# Films with (11-20) faces: calculated work function and density of states near the Fermi level

The table below gives the work function and density of states near the Fermi level for 14 films with (11-20) faces. All values were obtained from PBE calculations carried out in SIESTA. The geometries underlying these results were relaxed with PBEsol in a preceding step.

```
crystal         crystal structure                    film  work function (eV)  DOS within 0.2 eV of the Fermi level (states/eV per atom)
LaYAl6(11-20)               P-6m2                  16.1 Å                3.29                                                       0.43
HfTaC2(11-20)                R-3m                   4.8 Å                3.54                                                       0.46
ZrMoP2(11-20)               P-6m2                   8.2 Å                3.66                                                       0.65
NiPd(11-20)                  R-3m                   8.0 Å                4.40                                                       1.60
MnSb(11-20)                     –  8 Å, Mn at the surface                4.12                                                       0.57
ZrWC2(11-20)                    –   9 Å, W at the surface                3.39                                                       0.54
VSiC2(11-20)                 P3m1                   4.7 Å                4.39                                                       0.38
Nb2Al(11-20)             P6_3/mmc                   4.6 Å                4.23                                                       0.95
VAl(11-20)                WC type                   8.2 Å                3.67                                                       1.16
W2SiGe(11-20)               P-6m2                   6.3 Å                4.24                                                       0.44
Ge3Pb(11-20)                 P3m1                  10.5 Å                4.26                                                       0.31
CoNiSbI(11-20)               P3m1                   7.8 Å                4.12                                                       0.90
CoPd(11-20)               WC type                   6.6 Å                4.31                                                       1.28
VGaGe2(11-20)                P3m1                   8.2 Å                4.29                                                       0.45
```

No systematic correlation between the work function and the density of states near the Fermi level is apparent in these data. Averaged over the 3 crystals that contain germanium, the work function is 4.26 eV, against 3.92 eV for the others.